Listed here are 17 crystals that contain silver with their minimum optical phonon frequency, volume per atom and transverse speed of sound. The values were calculated with MACE-MPA-0+D3(BJ), using MACE.

```
crystal,structure,min. optical phonon at Γ (cm⁻¹),volume per atom (Å³),transverse speed of sound (km/s)
CdAgPO4,Cmcm,46.46,12.72,2.265
TaNbAg2O6,R-3,-93.82,12.31,2.954
CdAg2SiTe4,I-42m,28.35,31.05,1.351
Ag2HgSiTe3Se,Cm,17.95,29.59,1.240
CsAgO,Cmcm,23.27,29.49,1.205
InCdAgSe3,Cm,22.72,28.23,1.323
AlCd2AgTe4,I-42m,24.25,32.60,1.478
MgAgPO4,Cmcm,62.54,11.34,2.822
AgI,wurtzite,15.90,34.46,0.859
Na2InAgO2,I4mm,42.27,16.74,1.299
CaAgPO4,Cmcm,43.97,13.00,2.979
Al2CuAgSe4,I-4,32.98,22.83,1.931
ScAgPt3O8,R3m,87.19,12.50,1.852
LaTi2AgO6,P4/mmm,55.37,11.83,3.717
CuAgSe,Cmcm,37.78,19.29,1.511
Ag2HgSiTe4,I-42m,23.85,31.11,1.271
SrAgPO4,Cmcm,36.28,14.25,2.140
```

On the whole, the transverse speed of sound is lower where the volume per atom is larger. The tendency does not hold for AlCd2AgTe4 and CsAgO. With a volume per atom of 32.60 Å³, AlCd2AgTe4 exceeds CsAgO (29.49 Å³), while its transverse speed of sound of 1.478 km/s is higher than the 1.205 km/s of CsAgO. Averaged over the 9 crystals that contain oxygen, the transverse speed of sound is 2.359 km/s. The remaining crystals average 1.371 km/s. Descending a group in one element gives the series MgAgPO4 2.822 km/s, CaAgPO4 2.979 km/s, SrAgPO4 2.140 km/s, yet the transverse speed of sound follows no single direction. In this table the highest transverse speed of sound belongs to LaTi2AgO6 (3.717 km/s) and the lowest to AgI (0.859 km/s).

Negative entries in the phonon table should be read as imaginary frequencies. Where one occurs, the structure is not stable in the form given.